A table of mean nearest-neighbour distance, layer spacing and interlayer binding energy for sheets that contain selenium

Here we have 11 sheets that contain selenium. For each one the table gives the mean nearest-neighbour distance, layer spacing and interlayer binding energy. These are calculated values, from SevenNet-l3i5+D3(BJ) runs in SevenNet.

```
crystal	form	mean nearest-neighbour distance (Å)	layer spacing (Å)	binding energy of the two layers (J/m²)
Al2SeS	turned 180°, Se over S	2.388	8.549	0.15
BiSbSe3	parallel, Se over Se	2.860	10.630	0.20
Bi2Se3	turned 180°, Se over Se	2.901	10.666	0.20
Ga2SeS	turned 180°, Se over S	2.411	8.295	0.21
In2TeSe	parallel, Se over a hollow	2.762	8.746	0.25
GeSeS	parallel, Se over Se	2.476	5.678	0.35
BiSbTe2Se	parallel, Te over Sb	3.010	10.282	0.35
MoSe2	parallel, Se over Se	2.532	6.699	0.43
Sb2Te2Se	parallel, Se over a deeper Te	2.953	9.664	0.44
Sb2TeSe2	parallel, Se over Se	2.907	9.534	0.44
MoSeS	turned 180°, S over a hollow	2.450	6.089	0.53
```

Now compare mean nearest-neighbour distance and layer spacing. Crystals with a larger mean nearest-neighbour distance mostly have a larger layer spacing as well. This is a tendency, not a strict rule. The trend does not hold for every pair. Compare GeSeS with Al2SeS. The mean nearest-neighbour distance of GeSeS is 2.476 Å, that of Al2SeS is 2.388 Å. But the layer spacing of GeSeS is smaller, at 5.678 Å against 8.549 Å. In this set, BiSbTe2Se has the largest mean nearest-neighbour distance: 3.010 Å. Al2SeS lies at the other end, with 2.388 Å.